Calculated distance to the site's neighbours and change in volume per atom of tin-doped crystals

Here we look at 11 tin-doped crystals. Their distance to the site's neighbours and change in volume per atom, given in the table, come from calculations with PBEsol carried out in the unnamed plane-wave code.

```
crystal   crystal structure                      defect  mean distance to neighbours (Å)  change in volume (%)
Bi                     R-3m  Sn-doped, cell of 32 atoms                           3.2012                 -1.01
Ti                   P6/mmm  Sn-doped, cell of 36 atoms                           2.9661                  0.40
InAs               wurtzite  Sn-doped, cell of 36 atoms                           2.6644                  0.58
Ga3InAs4              P-43m  Sn-doped, cell of 32 atoms                           2.6537                  2.48
In4AsP3                  Cm  Sn-doped, cell of 32 atoms                           2.6012                  1.05
Ga4FeCo3             P4/mmm  Sn-doped, cell of 32 atoms                           2.5374                  1.75
WMo3N4                   Cm  Sn-doped, cell of 32 atoms                           2.3161                  1.95
TaNbC2                 Pmma  Sn-doped, cell of 32 atoms                           2.2808                  1.03
Hf2Ti5N7               C2/m  Sn-doped, cell of 28 atoms                           2.1904                  2.54
MnCr2O4              spinel  Sn-doped, cell of 28 atoms                           2.0994                  2.76
La2Ti2O7              Fd-3m  Sn-doped, cell of 44 atoms                           2.0744                  1.22
```

The distance to the site's neighbours ranges from 2.0744 Å for Sn-doped La2Ti2O7 up to 3.2012 Å for Sn-doped Bi. Broadly speaking, the crystals with a larger distance to the site's neighbours are those with a smaller change in volume per atom, though the link is a tendency rather than a rule. A case that runs against it is Sn-doped Ga3InAs4, whose distance to the site's neighbours of 2.6537 Å exceeds the 2.2808 Å of Sn-doped TaNbC2, while its change in volume per atom of 2.48 % is larger than the value for Sn-doped TaNbC2, 1.03 %. A similar distance to the site's neighbours does not guarantee a similar change in volume per atom. For Sn-doped MnCr2O4 and Sn-doped La2Ti2O7 the distance to the site's neighbours is 2.0994 Å and 2.0744 Å, but the change in volume per atom is 2.76 % and 1.22 %.